Listed below are the mean nearest-neighbour distance, layer spacing and energy above the bulk of 7 sheets that contain indium, each computed at the PBE+D3(BJ) level with Quantum ESPRESSO.

```json
[
  {"crystal": "In2BrClO2", "form": "2 layers", "mean nearest-neighbour distance (Å)": 2.30, "layer spacing (Å)": 8.419, "energy above the bulk (J/m²)": 0.23},
  {"crystal": "InSe", "form": "4 layers", "mean nearest-neighbour distance (Å)": 2.69, "layer spacing (Å)": 4.421, "energy above the bulk (J/m²)": 0.54},
  {"crystal": "InTe", "form": "2 layers", "mean nearest-neighbour distance (Å)": 2.82, "layer spacing (Å)": 8.699, "energy above the bulk (J/m²)": 0.32},
  {"crystal": "GaIn3S4", "form": "2 layers", "mean nearest-neighbour distance (Å)": 2.46, "layer spacing (Å)": 7.988, "energy above the bulk (J/m²)": 0.30},
  {"crystal": "InCuTe2", "form": "5 layers", "mean nearest-neighbour distance (Å)": 2.80, "layer spacing (Å)": 5.926, "energy above the bulk (J/m²)": 0.50},
  {"crystal": "In2PBr", "form": "2 layers", "mean nearest-neighbour distance (Å)": 2.66, "layer spacing (Å)": 11.101, "energy above the bulk (J/m²)": 0.21},
  {"crystal": "InSbSe3", "form": "2 layers", "mean nearest-neighbour distance (Å)": 2.77, "layer spacing (Å)": 9.259, "energy above the bulk (J/m²)": 0.42}
]
```

Crystals with a higher energy above the bulk generally had a smaller layer spacing, although the trend was not strict. For InSbSe3 and In2BrClO2, the relation was reversed: InSbSe3 had the higher energy above the bulk (0.42 J/m², compared with 0.23 J/m²), yet its layer spacing (9.259 Å) was larger than that of In2BrClO2 (8.419 Å). The energy above the bulk was highest for InSe (0.54 J/m²) and lowest for In2PBr (0.21 J/m²).